Films that contain germanium and their ionisation energy, electron affinity and band gap

The numbers below are calculated, not measured. They give ionisation energy, electron affinity and band gap for 10 films that contain germanium, from PBE runs in GPAW.

```
crystal              crystal structure                    film  ionisation energy (eV)  electron affinity (eV)  band gap (eV)
ZrGeO4(100)                       Cmmm                   6.6 Å                    7.87                    6.23           1.64
SiGe2(100)                      Pmn2_1         6.0 Å, H-capped                    4.72                    3.23           1.49
GeSe2(110)                       I-42d                  10.7 Å                    6.12                    4.71           1.41
Ge2TeS(010)                         Cm                  12.1 Å                    4.98                    4.05           0.93
CuAgGeSe3(010)                      Cm                   4.1 Å                    4.99                    4.06           0.92
SiGe3(11-20)                      P3m1        12.0 Å, H-capped                    4.45                    3.55           0.89
SiGePbC(11-20)                     R3m                   3.9 Å                    4.73                    3.90           0.82
Sr3Cd3Ge3Te8S4(100)                  –  13 Å, S at the surface                    5.35                    4.55           0.80
Ge2Sn3O10(001)                       –  8 Å, Ge at the surface                    7.37                    6.86           0.51
Pt3Ge2(100)                       Cmcm                   3.5 Å                    4.98                    4.82           0.16
```

Electron affinity and ionisation energy tend to go together. Where the electron affinity is larger, the ionisation energy is usually higher too. Sr3Cd3Ge3Te8S4(100) and Pt3Ge2(100) are a counterexample. With 4.82 eV against 4.55 eV, Pt3Ge2(100) has the larger electron affinity. But its ionisation energy is lower: 4.98 eV, against 5.35 eV for Sr3Cd3Ge3Te8S4(100). Of all these crystals, Ge2Sn3O10(001) has the largest electron affinity and SiGe2(100) the smallest. The values are 6.86 eV and 3.23 eV. The mean electron affinity is 3.56 eV for the 3 crystals that contain silicon. For all others it is 5.04 eV.